# Crystals that contain sulfur compared by maximum instantaneous d-shell moment, quasiparticle mass enhancement and maximum lasting d-shell moment

The rows hold 11 crystals that contain sulfur. Their maximum instantaneous d-shell moment, quasiparticle mass enhancement and maximum lasting d-shell moment are calculated values, obtained with PBEsol+DMFT in w2dynamics. The structures were relaxed beforehand with PBEsol. DMFT describes the paramagnet at 600 K.

```
crystal   structure  max. instantaneous moment of a d shell (μB)  mass enhancement  max. lasting moment of a d shell (μB)
Nb2S5          C2/m                                         1.65              1.03                                   0.07
ZnCuS2        P-4m2                                         0.52              1.03                                   0.04
HgPdS2         P3m1                                         0.99              1.06                                   0.06
MoCS         Cmc2_1                                         1.73              1.10                                   0.07
NbS       NiAs type                                         1.69              1.12                                   0.14
Ti3FeS6         R-3                                         1.63              1.32                                   0.45
Fe2S3          R-3c                                         1.61              1.34                                   0.18
Fe4SeS5          C2                                         1.63              1.36                                   0.25
Fe2Se2S          C2                                         1.68              1.43                                   0.35
Fe4Se3S3        R32                                         1.74              1.48                                   0.51
NiS       rock salt                                         1.07              1.53                                   0.18
```

The 5 crystals that contain iron have a mean quasiparticle mass enhancement of 1.39. The others average 1.15. Sort the rows by quasiparticle mass enhancement, and the maximum lasting d-shell moment mostly rises along with it. One exception is NiS. Its quasiparticle mass enhancement is larger than that of Ti3FeS6, 1.53 against 1.32. Yet its maximum lasting d-shell moment is smaller, 0.18 μB against 0.45 μB.